# Computed effective hole mass, formation energy and mean nearest-neighbour distance, crystals of space group Cm

The table lists the effective hole mass, formation energy and mean nearest-neighbour distance of 13 crystals of space group Cm, calculated with r2SCAN in VASP. The mean atomic masses were not computed but derived from the formulas.

```
crystal          hole mass (mₑ)  formation energy (eV/atom)  mean atomic mass (u)  mean nearest-neighbour distance (Å)
Sc3Al3Ga2N8                 0.5                     -1.3535                  29.2                                 2.04
ZrHfN2O                     0.9                     -2.4686                  62.7                                 2.13
Zn4Be2Cd3Hg3S12             0.4                     -0.7049                  66.8                                 2.33
Mg2Zn5CdO8                  0.9                     -1.9033                  38.5                                 1.98
Al3InN4                     0.7                     -1.2143                  31.5                                 1.92
ZrSnPb2O6                   0.7                     -2.1929                  72.0                                 2.11
AlIn5As6                    0.1                     -0.4217                  87.6                                 2.58
Mg2SeS                      0.8                     -1.5617                  39.9                                 2.48
AlGa5As2P4                  0.2                     -0.5288                  54.1                                 2.38
Mg5TeSe2S2                  0.8                     -1.4038                  47.1                                 2.61
SnPb5Se3S3                  0.2                     -0.6276                 124.0                                 2.92
AlGa3SbAs3                  0.1                     -0.4094                  72.8                                 2.47
GeSnTeSe                    0.3                     -0.2002                  99.5                                 2.75
```

A mean effective hole mass of 0.1 mₑ holds for the 3 crystals that contain arsenic. The rest average 0.6 mₑ. Crystals with higher formation energies mostly have smaller effective hole masses. The trend does not always hold. Mg2SeS has a higher formation energy than ZrSnPb2O6 (-1.5617 eV/atom against -2.1929 eV/atom), yet its effective hole mass is larger: 0.8 mₑ compared with 0.7 mₑ. GeSnTeSe and AlIn5As6 also run against the trend. The formation energy of GeSnTeSe is higher (-0.2002 eV/atom against -0.4217 eV/atom), but the effective hole mass of GeSnTeSe, 0.3 mₑ, is larger than the 0.1 mₑ found for AlIn5As6. Not every crystal here is known to exist outside calculations, and this kind of calculation does not show which ones can be made.